## Shear modulus, density, longitudinal speed of sound and Debye temperature across crystals of four elements

For 10 crystals of four elements, we calculated the shear modulus, density, longitudinal speed of sound and Debye temperature with MACE-MPA-0, using MACE, and collect the results here.

```
crystal,shear modulus (GPa),density (g/cm³),longitudinal speed of sound (km/s),elastic Debye temperature (K)
Nb2Cr2CN (P2_1/m),139.3,7.58,8.00,630.87
Fe2Ni5Pd4Pt (Pm),73.7,10.76,5.15,369.56
Nb12AlAgPt2 (P2/m),77.3,9.63,5.33,361.75
Ta2SbAsO8 (P1),44.5,6.90,4.45,350.61
YMn6GeSn5 (P-6m2),59.8,7.76,4.40,347.90
Al2Ga5As5P2 (R3m),37.4,4.37,5.37,342.78
Y2InCu3O6 (C2/m),33.5,5.18,5.50,342.18
Cu3PO4F3 (R3),10.0,3.35,3.66,232.46
MgZnPI (Pmm2),12.2,3.59,3.66,201.54
CsTlIBr2 (P4/mmm),5.5,4.69,2.24,102.36
```

As the shear modulus rises, the Debye temperature mostly rises too, though not in every case. Compare Nb12AlAgPt2 and Fe2Ni5Pd4Pt: Nb12AlAgPt2 has the higher shear modulus, 77.3 GPa against 73.7 GPa, yet its Debye temperature of 361.75 K is lower than the 369.56 K found for Fe2Ni5Pd4Pt. Taken as a group, the 3 crystals that contain phosphorus have a mean shear modulus of 19.9 GPa, while the others have one of 61.9 GPa.